This table summarises the Fermi velocity and lattice parameter a of 10 crystals of the Cu3Au type. Each value comes from an LDA calculation run in GPAW 26.7.0.

```json
[
  {"crystal": "Ni3Sb", "mean Fermi velocity (×10⁵ m/s)": 2.82, "a (Å)": 3.64},
  {"crystal": "NbW3", "mean Fermi velocity (×10⁵ m/s)": 3.65, "a (Å)": 4.01},
  {"crystal": "MnPt3", "mean Fermi velocity (×10⁵ m/s)": 3.77, "a (Å)": 3.84},
  {"crystal": "TaRh3", "mean Fermi velocity (×10⁵ m/s)": 5.46, "a (Å)": 3.82},
  {"crystal": "Cu3Pt", "mean Fermi velocity (×10⁵ m/s)": 5.66, "a (Å)": 3.63},
  {"crystal": "Al3Pt", "mean Fermi velocity (×10⁵ m/s)": 6.81, "a (Å)": 3.87},
  {"crystal": "YAu3", "mean Fermi velocity (×10⁵ m/s)": 6.93, "a (Å)": 4.24},
  {"crystal": "Cu3Au", "mean Fermi velocity (×10⁵ m/s)": 8.61, "a (Å)": 3.68},
  {"crystal": "AlCu3", "mean Fermi velocity (×10⁵ m/s)": 10.80, "a (Å)": 3.59},
  {"crystal": "MgAg3", "mean Fermi velocity (×10⁵ m/s)": 11.97, "a (Å)": 4.02}
]
```

- YAu3 tops the table for lattice parameter a with 4.24 Å, while AlCu3 comes last with 3.59 Å.
- There is no obvious connection between the lattice parameter a and the Fermi velocity of these crystals.
- Averaged over the 3 crystals that contain copper, the lattice parameter a is 3.63 Å. The remaining crystals average 3.92 Å.